My calculations with r2SCAN in the unnamed plane-wave code gave the change in volume per atom and distance to the site's neighbours of the 14 sulfur-doped crystals shown in the table.

| crystal | crystal structure | defect | change in volume (%) | mean distance to neighbours (Å) |
|---|---|---|---|---|
| In5Sb2P3 | Imm2 | S-doped, cell of 30 atoms | 1.08 | 2.6723 |
| TaNbN2 | P-6m2 | S-doped, cell of 48 atoms | 2.05 | 2.3488 |
| LaCuO2 | R-3m | S-doped, cell of 32 atoms | 3.07 | 1.9971 |
| CdTe | wurtzite | S-doped, cell of 36 atoms | -1.76 | 2.5991 |
| Cd2Ag3BiO6 | C2/m | S-doped, cell of 36 atoms | 2.09 | 2.4876 |
| Mg2ZnO3 | P-3m1 | S-doped, cell of 54 atoms | 3.23 | 2.3001 |
| NbC | rock salt | S-doped, cell of 54 atoms | 1.72 | 2.4611 |
| TiZn3AgP4 | P-43m | S-doped, cell of 36 atoms | 0.05 | 2.5253 |
| LiF | rock salt | S-doped, cell of 54 atoms | 5.46 | 2.2554 |
| Zr3CN | R3c | S-doped, cell of 30 atoms | 2.24 | 2.4771 |
| Ti5Ge3N | P6_3/mcm | S-doped, cell of 36 atoms | 2.59 | 2.3820 |
| BaTiO3 | Amm2 | S-doped, cell of 40 atoms | 4.20 | 2.3312 |
| BaRuO3 | P6_3/mmc | S-doped, cell of 30 atoms | 4.24 | 2.2737 |
| La3SnO3 | C2/m | S-doped, cell of 28 atoms | 2.68 | 2.8249 |

At the top of the range for distance to the site's neighbours is S-doped La3SnO3 with 2.8249 Å, and at the bottom is S-doped LaCuO2 with 1.9971 Å. In general I found that a larger distance to the site's neighbours goes together with a smaller change in volume per atom, but not in every case. For S-doped La3SnO3 and S-doped NbC, the relation is reversed. The distance to the site's neighbours of S-doped La3SnO3 is larger (2.8249 Å against 2.4611 Å), but its change in volume per atom is larger (2.68 % against 1.72 %).